### Minimum direct gap and effective electron mass of crystals of four elements

The table below lists minimum direct gap and effective electron mass for 8 crystals of four elements, calculated with PBE+U in Quantum ESPRESSO. Structural relaxation was done beforehand with PBEsol. Unlike the other columns, the mean atomic mass is taken from the formula rather than calculated.

<table>
<tr><th>crystal</th><th>structure</th><th>minimum direct gap (eV)</th><th>mean atomic mass (u)</th><th>electron mass (mₑ)</th></tr>
<tr><td>NaHf2BiO6</td><td>P4/mmm</td><td>2.636</td><td>68</td><td>0.4</td></tr>
<tr><td>NaSbSeO</td><td>R3m</td><td>1.800</td><td>60</td><td>0.3</td></tr>
<tr><td>Ba2HfTiO6</td><td>Pmm2</td><td>2.879</td><td>60</td><td>1.9</td></tr>
<tr><td>InGaZnO4</td><td>R3m</td><td>1.657</td><td>45</td><td>0.2</td></tr>
<tr><td>LiCoSeO</td><td>R3m</td><td>1.863</td><td>40</td><td>2.3</td></tr>
<tr><td>HfSi2SnO8</td><td>Immm</td><td>2.619</td><td>40</td><td>0.4</td></tr>
<tr><td>Mg2HfTiO6</td><td>P4/mmm</td><td>1.218</td><td>37</td><td>0.3</td></tr>
<tr><td>Si2SnCO8</td><td>Immm</td><td>2.795</td><td>26</td><td>0.4</td></tr>
</table>

In most pairs of crystals, the one with the larger effective electron mass also has the larger minimum direct gap. For LiCoSeO and Si2SnCO8 the order is different: LiCoSeO has the larger effective electron mass (2.3 mₑ versus 0.4 mₑ), while its minimum direct gap (1.863 eV) is smaller than that of Si2SnCO8 (2.795 eV).